## Survey of substitution energy, maximum gap near the Fermi level, change in volume per atom and distance to the site's neighbours in point defects in crystals that contain silicon

Using VASP with PBE, we computed the substitution energy, maximum gap near the Fermi level, change in volume per atom and distance to the site's neighbours for a set of 7 point defects in crystals that contain silicon, listed in the table that follows.

| crystal | crystal structure | defect | substitution energy (eV) | max. gap near the Fermi level (eV) | change in volume (%) | mean distance to neighbours (Å) |
|---|---|---|---|---|---|---|
| SiGe | R3m | B-doped, cell of 32 atoms | 0.933 | 0.3 | −2.82 | 2.1283 |
| Si9Ge | I-4 | Bi-doped, cell of 40 atoms | 1.546 | 0.5 | 1.39 | 2.6824 |
| Si2SnC3 | P3m1 | Ga-doped, cell of 24 atoms | −0.871 | 0.7 | −2.72 | 2.0165 |
| Mg4Si3SnN8 | C2 | Al-doped, cell of 32 atoms | 1.819 | 2.6 | 1.52 | 1.9185 |
| Li2Si2O5 | Ccc2 | V-doped, cell of 36 atoms | 1.797 | 2.7 | 2.06 | 1.7982 |
| Al2Ga2SiO8 | Cm | Zn-doped, cell of 26 atoms | 5.899 | 3.0 | 2.82 | 2.0866 |
| Si3SnO8 | Immm | Ga-doped, cell of 48 atoms | 3.614 | 3.1 | 1.98 | 1.9774 |

Among these crystals, Zn-doped Al2Ga2SiO8 has the highest substitution energy, at 5.899 eV, while Ga-doped Si2SnC3 has the lowest substitution energy, at −0.871 eV. As a rule, though not without exceptions, a crystal with a larger change in volume per atom in this table also has a higher substitution energy. Not every crystal fits, though. Ga-doped Si2SnC3 has a change in volume per atom of −2.72 % against −2.82 % for B-doped SiGe, but its substitution energy, at −0.871 eV, is lower than the 0.933 eV of B-doped SiGe. For the 3 entries that contain oxygen, the mean substitution energy comes to 3.770 eV, while the remaining crystals average 0.857 eV.